Point defects in crystals that contain tin: change in volume per atom and distance to the site's neighbours

This table gives calculated change in volume per atom and distance to the site's neighbours of 16 point defects in crystals that contain tin. The calculations were done with PBE in VASP 6.6.1.

| crystal | crystal structure | defect | change in volume (%) | mean distance to neighbours (Å) |
|---|---|---|---|---|
| Mg2SiSnN4 | I-4 | C-doped, cell of 32 atoms | 1.1 | 1.854 |
| GeSn2N4 | Pm | 12.5% Al | -2.0 | 1.923 |
| CaSiSnO5 | C2/c | Ge-doped, cell of 32 atoms | -3.0 | 1.945 |
| SnSiO4 | Cmmm | B-doped, cell of 24 atoms | 3.5 | 1.949 |
| MgCdSn2O6 | R3 | V-doped, cell of 40 atoms | -1.3 | 1.981 |
| Si2Ge2SnC | P3m1 | 16.7% Ga | -2.1 | 1.982 |
| Si2GeSn3N8 | C2 | In-doped, cell of 28 atoms | 5.0 | 2.116 |
| BaSn2PbO6 | I-42m | Sc-doped, cell of 30 atoms | -0.1 | 2.123 |
| Sn3N4 | P6_3/m | 6.25% C | 1.2 | 2.125 |
| Ba2TiSnO6 | Fm-3m | Sb-doped, cell of 40 atoms | 0.8 | 2.128 |
| Si2Ge2Sn | R3m | 8.33% Ga | -0.2 | 2.474 |
| Si4Sn3 | R3m | 16.7% Al | -3.1 | 2.488 |
| Si5Ge6Sn | P-4m2 | 20% Al | 1.8 | 2.523 |
| V3Sn | Pm-3n | 25% Pb | 1.0 | 2.823 |
| LiAg2Sn | Heusler | 6.25% Cd | 1.0 | 2.965 |
| SnPbSeS | Pmm2 | Cl-doped, cell of 32 atoms | 0.4 | 3.140 |

Knowing the change in volume per atom of a crystal in this table says little about its distance to the site's neighbours. Averaged over the 5 crystals that contain oxygen, the distance to the site's neighbours is 2.025 Å. For the remaining crystals it is 2.401 Å. Cl-doped SnPbSeS has the largest distance to the site's neighbours in the table (3.140 Å), and C-doped Mg2SiSnN4 has the smallest distance to the site's neighbours (1.854 Å).